The table below holds 9 crystals of space group P4/mmm. Its columns give the mean nearest-neighbour distance and c-axis Drude plasma energy. The values come from calculations with r2SCAN in the unnamed plane-wave code. The mean atomic mass is not a calculated result. It follows directly from the formula.

```
crystal   mean nearest-neighbour distance (Å)  c-axis Drude plasma energy (eV)  mean atomic mass (u)
NbW3                                   2.7680                             7.10                 161.1
HfTaC2                                 2.2677                             7.04                  95.9
Pd2SiGe                                2.6223                             6.79                  78.4
TiW3                                   2.7314                             6.56                 149.8
Al2PtRu                                2.6063                             5.23                  87.5
MgPt2W                                 2.7693                             5.19                 149.6
Al3PtRu2                               2.5659                             4.42                  79.7
Sc2AlGa                                2.9067                             3.79                  46.7
SrAgO2                                 2.2467                             0.69                  56.9
```

A higher mean atomic mass usually means a higher c-axis Drude plasma energy in this table. The link is a tendency, not an exact one. MgPt2W and Pd2SiGe do not fit the tendency. MgPt2W has a higher mean atomic mass (149.6 u, against 78.4 u for Pd2SiGe). Its c-axis Drude plasma energy is lower all the same (5.19 eV, against 6.79 eV).